Table of films with (100) faces with their work function and density of states near the Fermi level

Below you'll find work function and density of states near the Fermi level for 8 films with (100) faces. These are calculated values (PW91, run in GPAW 26.7.0). Structural relaxation was done separately, with PBE, before any of these values were calculated.

\begin{tabular}{lrrrr}
\hline
crystal & crystal structure & film & work function (eV) & DOS within 0.2 eV of the Fermi level (states/eV per atom) \\
\hline
TiGe2(100) & Fddd & 3.8 Å & 4.13 & 0.69 \\
HfTiSi2(100) & Pmn2\_1 & 7.4 Å & 3.79 & 0.61 \\
IrSi(100) & Pnma & 16.7 Å & 4.98 & 0.54 \\
CoCuSi2(100) & Pmn2\_1 & 12.0 Å & 4.53 & 0.48 \\
GaIn2Te3(100) & Immm & 8.7 Å & 4.68 & 0.46 \\
MgCu2O3(100) & Pmmn & 4.1 Å & 4.96 & 0.44 \\
CuAs2(100) & Pnnm & 11.9 Å & 4.09 & 0.36 \\
Cu3Sb(100) & Pmmn & 6.4 Å & 4.38 & 0.24 \\
\hline
\end{tabular}

The density of states near the Fermi level and the work function don't appear to be related in any obvious way here. Split the table by whether the crystals contain copper: the 4 that do average 0.38 states/eV per atom in density of states near the Fermi level, the others 0.57 states/eV per atom.